## Crystals of space group C2/m: net spin moments per atom

The net spin moments per atom given here for 9 crystals of space group C2/m are computed values. They come from PBE calculations carried out with CP2K 2026.2. The atomic positions and cell shapes were taken from a prior PBEsol relaxation. The mean atomic mass in the table comes from the formula alone. No calculation was needed for it.

<table>
<tr><th>crystal</th><th>net moment per atom (μB)</th><th>mean atomic mass (u)</th></tr>
<tr><td>Co2PtIr</td><td>1.07</td><td>126.3</td></tr>
<tr><td>Cr3Te4</td><td>1.42</td><td>95.2</td></tr>
<tr><td>MnCdSe2</td><td>0.00</td><td>81.3</td></tr>
<tr><td>VCr2As2I2</td><td>1.29</td><td>79.8</td></tr>
<tr><td>Ni3Pd</td><td>0.60</td><td>70.6</td></tr>
<tr><td>V3Se4</td><td>0.29</td><td>67.0</td></tr>
<tr><td>AlRuBi2O6</td><td>0.00</td><td>64.2</td></tr>
<tr><td>CrAgS2</td><td>0.00</td><td>56.0</td></tr>
<tr><td>Mn3CrAgO8</td><td>0.00</td><td>34.8</td></tr>
</table>

Sorting by mean atomic mass roughly sorts the crystals by net spin moment per atom as well. Where the mean atomic mass is higher, the net spin moment per atom is usually larger. An example against the trend is MnCdSe2. Its mean atomic mass of 81.3 u exceeds the 67.0 u of V3Se4. Its net spin moment per atom of 0.00 μB is nonetheless smaller than that of V3Se4, which is 0.29 μB. The mean atomic mass of MnCdSe2 (81.3 u) is close to that of VCr2As2I2 (79.8 u). The net spin moment per atom, however, is 0.00 μB for MnCdSe2 and 1.29 μB for VCr2As2I2.